Band gaps of selected crystals that contain hafnium

For 9 crystals that contain hafnium, the band gaps given below were computed with GPAW at the revPBE level. Structural relaxation preceded the present calculations and was carried out with PBEsol. Values of the mean atomic mass follow from the formula of each crystal and are not calculation results.

| crystal | structure | band gap (eV) | mean atomic mass (u) |
|---|---|---|---|
| HfPtSi | Pnma | 0.0 | 133.9 |
| HfTiTa2Nb2C6 | P3m1 | 0.0 | 70.5 |
| HfO2 | P3_121 | 4.8 | 70.2 |
| HfO2 | P2_1/c | 4.1 | 70.2 |
| SrHfSnPbO6 | P4/mmm | 2.3 | 68.8 |
| ZrHfO4 | P2_1 | 3.8 | 55.6 |
| BaSc2HfO6 | R32 | 3.0 | 50.2 |
| Mg2ZrHfO6 | P4/mmm | 0.9 | 41.4 |
| HfSi3C4 | P3m1 | 1.0 | 38.8 |

The band gap and the mean atomic mass do not appear to be correlated in any systematic way for these crystals. Averaged over the 6 crystals that contain oxygen, the band gap is 3.1 eV. The other crystals average 0.3 eV. Calculations at the revPBE level generally yield band gaps that are smaller than the experimental values.